The table below lists the volume per atom, minimum direct gap and formation energy of 7 crystals of three elements, all calculated with LDA in CP2K 2026.2.

| crystal | structure | volume per atom (Å³) | minimum direct gap (eV) | formation energy (eV/atom) |
|---|---|---|---|---|
| Mg5ZnO6 | R3 | 11.7 | 2.7 | -2.54 |
| Mg3Se2S | P-3m1 | 19.2 | 2.4 | -1.31 |
| CdSiN2 | Pna2_1 | 11.6 | 2.4 | -0.89 |
| Al8As5P3 | Pm | 21.4 | 1.3 | -0.54 |
| ScIn3N4 | P-43m | 14.9 | 1.2 | -0.64 |
| GaSbSe3 | Pnma | 25.9 | 0.8 | -0.34 |
| MgHgTe2 | R3m | 33.5 | 0.3 | -0.47 |

As a general pattern, the formation energy tends to be lower where the minimum direct gap is larger. Some crystals may not follow it. Looking closely, Al8As5P3 and ScIn3N4 do not fit the pattern. The minimum direct gap is 1.3 eV for Al8As5P3 and 1.2 eV for ScIn3N4, while the formation energy is -0.54 eV/atom for Al8As5P3 and -0.64 eV/atom for ScIn3N4, so the formation energy of Al8As5P3 is higher. If we average separately, the 3 crystals that contain magnesium reach a mean formation energy of -1.44 eV/atom, and the rest reach -0.60 eV/atom.